# Calculated layer spacing, energy above the bulk and mean nearest-neighbour distance of sheets that contain lithium

Using MACE with MACE-MPA-0+D3(BJ), the layer spacing, energy above the bulk and mean nearest-neighbour distance were calculated for 8 sheets that contain lithium, and the results are gathered in the table.

| crystal | layer spacing (Å) | energy above the bulk (J/m²) | mean nearest-neighbour distance (Å) |
|---|---|---|---|
| LiSbSe2 | 11.7231 | 0.65 | 2.67 |
| NaLiNb2Br12 | 9.8906 | 0.30 | 2.57 |
| Li4I2O | 7.5539 | 0.50 | 2.22 |
| Li2TeO3 | 6.5062 | 0.39 | 1.90 |
| LiHf2CuSe5 | 6.3030 | 0.68 | 2.56 |
| LiAuI4 | 6.2797 | 0.28 | 2.71 |
| Li2ReCl6 | 5.9463 | 0.20 | 2.41 |
| LiBiBr2Cl2 | 4.9849 | 0.20 | 2.65 |

- Looking down the table, the crystals with a larger layer spacing mostly show a higher energy above the bulk as well.
- NaLiNb2Br12 does not fit this tendency: its layer spacing is larger than that of LiHf2CuSe5 (9.8906 Å against 6.3030 Å), yet its energy above the bulk is lower (0.30 J/m² against 0.68 J/m²).
- At one end of the range sits LiSbSe2, with a layer spacing of 11.7231 Å. At the other end is LiBiBr2Cl2, with 4.9849 Å.
- LiHf2CuSe5 and LiAuI4 have nearly the same layer spacing (6.3030 Å and 6.2797 Å), yet their energy above the bulk values differ clearly, at 0.68 J/m² and 0.28 J/m².